Below are 13 crystals that contain germanium. The columns give their band gaps. These values come from PBEsol calculations in VASP. A separate relaxation with PBE gave the crystal structures. The mean atomic mass is a property of the formula. The calculations do not produce it. The band gaps here come from PBEsol. Such band gaps are usually smaller than measured ones.

| crystal | band gap (eV) | mean atomic mass (u) |
|---|---|---|
| Si2Ge2SnC (Imm2) | 0.000 | 55.36 |
| NiPdGe (P4/nmm) | 0.000 | 79.25 |
| Y2Re4SiGeC2 (Amm2) | 0.000 | 104.74 |
| ZnGeN2 (R3m) | 0.000 | 41.51 |
| Ge2Sn2TeO (P4mm) | 0.000 | 87.71 |
| SiGe5P8 (Pm) | 0.000 | 45.64 |
| Ge2Bi2Te5 (Cm) | 0.182 | 133.47 |
| Si2Ge (Cm) | 0.231 | 42.93 |
| Si3Ge (P3) | 0.307 | 39.22 |
| Si3Ge3N8 (Imm2) | 1.984 | 29.59 |
| Ge2CO6 (C222) | 2.965 | 28.14 |
| SiGeO4 (P6_3mc) | 3.785 | 27.45 |
| HfSi2GeO8 (C2) | 4.355 | 36.27 |

Crystals with a higher mean atomic mass mostly have a smaller band gap. This is a tendency, not a strict rule. An exception: Ge2Bi2Te5 has a mean atomic mass of 133.47 u, above the 55.36 u of Si2Ge2SnC. Its band gap, 0.182 eV, is larger than the 0.000 eV of Si2Ge2SnC.

Compare also HfSi2GeO8 with Ge2CO6. The mean atomic mass is higher for HfSi2GeO8, at 36.27 u against 28.14 u. The band gap does not follow. For HfSi2GeO8 it is 4.355 eV, and for Ge2CO6 it is 2.965 eV, so it is larger for HfSi2GeO8. Among the crystals here, 4 contain oxygen. For these, the band gap averages 2.776 eV. For all others it averages 0.300 eV.